What follows is a table of 16 crystals that contain nickel with their formation energy and mean nearest-neighbour distance, each value calculated with PET-OMat-S in UPET.

| crystal | formation energy (eV/atom) | mean nearest-neighbour distance (Å) |
|---|---|---|
| TiCoNi2Si2 (Pmc2_1) | −0.5761 | 2.309 |
| MnFe2NiPt2 (P4/mmm) | −0.1769 | 2.606 |
| Al3Fe2Ni3 (Amm2) | −0.4505 | 2.454 |
| Fe9Ni2Pt (P4/mmm) | −0.0029 | 2.482 |
| Co2NiSi6 (I4/mmm) | −0.4386 | 2.313 |
| Nd2NiSi3 (P-6m2) | −0.6961 | 2.602 |
| Al4NiPt3 (R3) | −0.9486 | 2.531 |
| AlCoNi6 (P4/mmm) | −0.2022 | 2.479 |
| Ni2PdRuSi8 (P4/mmm) | −0.3357 | 2.380 |
| CeNi2SiGe (I4mm) | −0.7334 | 2.487 |
| Mn2Ni5Pt (P4/mmm) | −0.1817 | 2.527 |
| TaNi6Si4 (P-6m2) | −0.5240 | 2.304 |
| NiRu3 (P-6m2) | 0.0687 | 2.596 |
| FeCoNi2 (Pmma) | −0.0634 | 2.482 |
| NiAsSe (P2_13) | −0.2905 | 2.431 |
| Fe14CoNiN4 (I4/mmm) | −0.0626 | 2.047 |

Sorting the table by mean nearest-neighbour distance does not bring the formation energy into any recognisable order.